Crystals that contain germanium: longitudinal speed of sound, transverse speed of sound and mean nearest-neighbour distance

The following table gives calculated values of longitudinal speed of sound, transverse speed of sound and mean nearest-neighbour distance for 9 crystals that contain germanium. All calculations used PET-OMAD-S and were run in UPET 0.3.1.

| crystal | structure | longitudinal speed of sound (km/s) | transverse speed of sound (km/s) | mean nearest-neighbour distance (Å) |
|---|---|---|---|---|
| RbGeI3 | cubic perovskite | 2.8 | 1.625 | 3.15 |
| V2SiGe | Pmmm | 6.5 | 3.415 | 2.49 |
| WGe3O8 | Immm | 7.0 | 4.032 | 1.93 |
| Ge2SeS3 | R-3m | 4.8 | 2.821 | 2.44 |
| Ge2SnPb2 | R3m | 2.8 | 1.288 | 2.70 |
| ZrSiGe4Sn2 | Cm | 4.0 | 1.914 | 2.50 |
| Ge4Se3S | P4/mmm | 4.4 | 2.384 | 2.72 |
| Cs2GeSnI6 | P4/m | 2.5 | 1.377 | 3.15 |
| GeO2 | rutile | 8.1 | 4.563 | 1.88 |

The longitudinal speed of sound and the mean nearest-neighbour distance tend to run in opposite directions: where the longitudinal speed of sound is higher, the mean nearest-neighbour distance is usually smaller. Compare V2SiGe and Ge2SeS3: the longitudinal speed of sound is 6.5 km/s for V2SiGe and 4.8 km/s for Ge2SeS3, so V2SiGe has the higher longitudinal speed of sound. Its mean nearest-neighbour distance, however, is larger: 2.49 Å against 2.44 Å.